## Films that contain silicon: work function and density of states near the Fermi level

Each of the 8 films that contain silicon below appears with its work function and density of states near the Fermi level. The values come from calculations with PBEsol in GPAW with local orbitals. The crystal structures rest on a relaxation with r2SCAN, carried out before the present calculations.

```
crystal           crystal structure    film  work function (eV)  DOS within 0.2 eV of the Fermi level (states/eV per atom)
Si2GeSnC2(11-20)               P3m1   5.2 Å                4.67                                                        0.3
BaSi2(10-11)              CdI2 type  11.6 Å                3.08                                                        0.4
Nb2MoSi6(001)                  C222  19.6 Å                4.00                                                        0.5
W2MoSi4Ge2(010)                C2/m   9.1 Å                4.49                                                        0.5
WMoSi3Ge(010)                  Amm2   9.1 Å                4.40                                                        0.5
MoSiGe(010)                    Fdd2   4.4 Å                4.47                                                        0.8
YRu2Si2(100)                 I4/mmm   4.1 Å                4.41                                                        1.0
Hf3Si2(100)                  P4/mbm   7.0 Å                3.89                                                        1.1
```

Knowing the work function of a crystal here tells little about its density of states near the Fermi level. The density of states near the Fermi level ranges from 0.3 states/eV per atom for Si2GeSnC2(11-20) to 1.1 states/eV per atom for Hf3Si2(100). For WMoSi3Ge(010) the work function is 4.40 eV and for YRu2Si2(100) it is 4.41 eV, almost the same, but the density of states near the Fermi level reaches 0.5 states/eV per atom and 1.0 states/eV per atom respectively.